**The surface energy and mean nearest-neighbour distance of films with (11-20) faces from calculations**

This table gives calculated surface energy and mean nearest-neighbour distance for 16 films with (11-20) faces. All values come from PET-OMat-S calculations that we run in UPET.

| crystal | crystal structure | film | surface energy (J/m²) | mean nearest-neighbour distance (Å) |
|---|---|---|---|---|
| MoN(11-20) | P6_3/mmc | 7.2 Å | 2.082 | 2.095 |
| Nb2C(11-20) | CdI2 type | 4.7 Å | 2.831 | 2.107 |
| Na2PtC2(11-20) | P-3m1 | 4.5 Å | 0.391 | 1.899 |
| ZnSe(11-20) | wurtzite | 6.0 Å | 0.283 | 2.426 |
| PtTeS(11-20) | P3m1 | 3.8 Å | 0.403 | 2.345 |
| Ni2SeS(11-20) | P-6m2 | 3.6 Å | 0.141 | 2.266 |
| YNbN2(11-20) | P6_3/mmc | 6.3 Å | 1.997 | 2.136 |
| Sc2V(11-20) | P-6m2 | 11.7 Å | 1.205 | 2.787 |
| AlWN2(11-20) | P3m1 | 9.0 Å | 1.522 | 1.893 |
| CaGa2As2(11-20) | R-3m | 4.0 Å | 0.543 | 2.536 |
| YTaBe2Si2(11-20) | P-3m1 | 5.6 Å | 1.635 | 2.396 |
| Fe2TeSe(11-20) | P-6m2 | 6.0 Å | 0.339 | 2.345 |
| ZnCuS2(11-20) | P3m1 | 7.3 Å | 0.407 | 2.235 |
| AlGaInP3(11-20) | P3m1 | 4.0 Å | 0.549 | 2.350 |
| CoAg2Sn2(11-20) | P-6m2 | 4.4 Å | 0.769 | 2.674 |
| GaInP2(11-20) | P3m1 | 6.0 Å | 0.567 | 2.406 |

Of all the crystals here, Nb2C(11-20) shows the highest surface energy, at 2.831 J/m², while Ni2SeS(11-20) shows the lowest surface energy, at 0.141 J/m². Sorting the crystals by mean nearest-neighbour distance does not bring the surface energy into any clear order. The mean surface energy is 1.867 J/m² for the 3 crystals that contain nitrogen, compared with 0.774 J/m² for the rest of the table. Na2PtC2(11-20) and AlWN2(11-20) have nearly the same mean nearest-neighbour distance (1.899 Å and 1.893 Å), but their surface energies differ clearly (0.391 J/m² and 1.522 J/m²).